The lattice parameter b and lattice parameter a of 8 crystals of space group Pmn2_1 that contain nitrogen were computed with PBEsol in ABINIT 10.8.3. The table collects the results.

```
crystal  b (Å)  a (Å)
AlBN2     5.04  2.821
ScBN2     5.42  2.906
InBN2     5.65  2.966
GaAlN2    5.45  3.147
GaBPN     5.53  3.186
InAlN2    5.85  3.296
ScAlN2    6.11  3.397
AlGaPN    6.17  3.474
```

AlGaPN has the largest lattice parameter a, at 3.474 Å, and AlBN2 the smallest, at 2.821 Å. Where the lattice parameter a is larger, the lattice parameter b is usually larger too. The tendency does not hold for GaAlN2 and InBN2. Although the lattice parameter a of GaAlN2 is larger (3.147 Å against 2.966 Å), its lattice parameter b is smaller (5.45 Å against 5.65 Å). The mean lattice parameter a is 2.970 Å over the 4 crystals that contain boron and 3.329 Å over the remaining ones.